Crystals of space group Pm-3m: volume per atom and density

For each of 9 crystals of space group Pm-3m, the table shows the volume per atom and density. These figures were computed with MS2, using VASP 6.6.1.

| crystal | volume per atom (Å³) | density (g/cm³) |
|---|---|---|
| Sc3SnB | 20.16 | 4.36 |
| Sc3SnC | 18.57 | 4.75 |
| Ti4C3N | 9.94 | 5.04 |
| NbSe | 21.18 | 6.74 |
| Zr4C3N | 12.70 | 6.78 |
| Sn | 27.64 | 7.13 |
| HgPb3Te4 | 31.91 | 8.67 |
| Hf4C3N | 12.04 | 13.18 |
| Hf4CN3 | 11.58 | 13.77 |

Knowing the volume per atom of a crystal here says little about its density. To get the density, divide the mean atomic mass by the volume per atom. If these are in u and Å³, a factor of 1.6605 converts the result to g/cm³. The volume per atom shows no consistent direction along Ti4C3N 9.94 Å³, Zr4C3N 12.70 Å³, Hf4C3N 12.04 Å³, where one element moves down its group.